Minimum direct gaps of crystals that contain indium

The table gives calculated minimum direct gaps for 8 crystals that contain indium. The calculations were done in SIESTA at the PW91 level. The geometries were relaxed first, using LDA, and then kept fixed for these calculations. The mean atomic mass column is simply worked out from each formula.

| crystal | structure | mean atomic mass (u) | minimum direct gap (eV) |
|---|---|---|---|
| Ga7InAs8 | P3m1 | 75.1 | 0.310 |
| In2S3 | R-3 | 65.2 | 0.870 |
| In2S3 | R-3c | 65.2 | 0.942 |
| Ga7InP8 | P3m1 | 53.2 | 0.999 |
| Al2InSb3 | P3m1 | 89.0 | 1.054 |
| Ga7InN8 | P3m1 | 44.7 | 1.067 |
| Y3In5N8 | Cmm2 | 59.6 | 1.193 |
| In2Si2O7 | C2/m | 36.2 | 3.055 |

When we compare the minimum direct gap with the mean atomic mass, we see that a larger minimum direct gap usually comes with a lower mean atomic mass. This does not hold for Al2InSb3 and In2S3 (R-3), though: the minimum direct gap of Al2InSb3 is larger (1.054 eV compared with 0.870 eV), yet its mean atomic mass is higher than that of In2S3 (R-3) (89.0 u compared with 65.2 u). Al2InSb3 and Ga7InN8 have nearly the same minimum direct gap (1.054 eV and 1.067 eV), but their mean atomic masses are clearly different (89.0 u and 44.7 u). In Ga7InN8 1.067 eV, Ga7InP8 0.999 eV, Ga7InAs8 0.310 eV, only one element is replaced, each time by the one below it in the same group, and the minimum direct gap keeps falling.